Shear modulus and effective hole mass for a set of crystals that contain aluminium

For 8 crystals that contain aluminium, the table gives shear modulus and effective hole mass as calculated with PBEsol in the unnamed code.

```
crystal       structure  shear modulus (GPa)  hole mass (mₑ)
YAl4N5             C2/m                  129             0.5
Y2AlN3             Immm                  101             0.4
GaAlP2           Pmc2_1                   48             0.3
Al3Ga2InAsP5         Cm                   43             0.3
Al5GaAs3P3           Cm                   43             0.3
AlGaCu2Te4          I-4                   26             0.2
Al3GaGeSb2Te         Cm                   29             0.2
Al2GaAg3Se6          C2                   18             0.2
```

A larger effective hole mass tends to go with a higher shear modulus. At 129 GPa, the shear modulus of YAl4N5 is the highest in the table. At 18 GPa, that of Al2GaAg3Se6 is the lowest.

Whether each of these crystals can actually be made is not shown by such calculations, and some are known only on paper.